Here we compare 8 films that contain sulfur. For each, the table gives the ionisation energy, electron affinity and minimum direct gap. These were calculated with HSE06@PBE, using GPAW. These calculations use structures that were relaxed with PBEsol.

```
crystal         crystal structure    film  ionisation energy (eV)  electron affinity (eV)  minimum direct gap (eV)
ZnCdSeS(11-20)                R3m   6.0 Å                     6.4                     3.6                    2.778
ZnCd2SeS2(010)               Imm2  12.2 Å                     6.4                     4.0                    2.385
GaInS2(100)                Pmn2_1   3.8 Å                     6.1                     4.2                    1.988
InS(001)                     Pnnm   7.9 Å                     5.9                     4.0                    2.042
Al2CS(11-20)                 P3m1   3.4 Å                     5.8                     3.1                    3.123
SrS(001)                rock salt  12.0 Å                     5.3                     1.7                    3.543
Sr2MgB2S6(100)               C2/m  14.5 Å                     5.1                     2.6                    2.559
Pb2SeS(110)                P4/mmm   9.0 Å                     4.6                     3.5                    1.019
```

Crystals with a larger electron affinity mostly have a higher ionisation energy as well. This is a tendency, not a strict rule. One exception is Pb2SeS(110) against SrS(001). Pb2SeS(110) has the larger electron affinity (3.5 eV against 1.7 eV). Yet its ionisation energy is lower: 4.6 eV against 5.3 eV.